# Table of maximum atomic spin moment and maximum gap near the Fermi level for point defects in crystals that contain magnesium

The maximum atomic spin moment and maximum gap near the Fermi level of 7 point defects in crystals that contain magnesium are tabulated below. I obtained them from calculations with B3LYP, carried out in VASP 6.6.1. I did not relax the structures in this step. They had been relaxed with PBE beforehand.

```
crystal   crystal structure                                      defect  max. spin moment of an atom (μB)  max. gap near the Fermi level (eV)
MgCd2O3               P-3m1                Cd vacancy, cell of 23 atoms                               0.3                                 1.4
MgZnW2O8                 P2                  Ta-doped, cell of 24 atoms                               0.1                                 3.7
Mg3Sb2                P-3m1                Sb vacancy, cell of 29 atoms                               0.0                                 0.7
MgZn2O3              Cmc2_1  Zn vacancy (site 2 of 2), cell of 23 atoms                               0.5                                 2.1
MgRh2O4              spinel                  Au-doped, cell of 56 atoms                               0.2                                 1.6
MgHgS2                  R3m                   P-doped, cell of 28 atoms                               0.1                                 1.1
SrMg2N2               P-3m1           Sr interstitial, cell of 31 atoms                               0.0                                 2.5
```

Ta-doped MgZnW2O8 has the largest maximum gap near the Fermi level in the table, at 3.7 eV, and the Sb vacancy in Mg3Sb2 the smallest maximum gap near the Fermi level, at 0.7 eV. Maximum atomic spin moment and maximum gap near the Fermi level do not appear to be related in any obvious way here.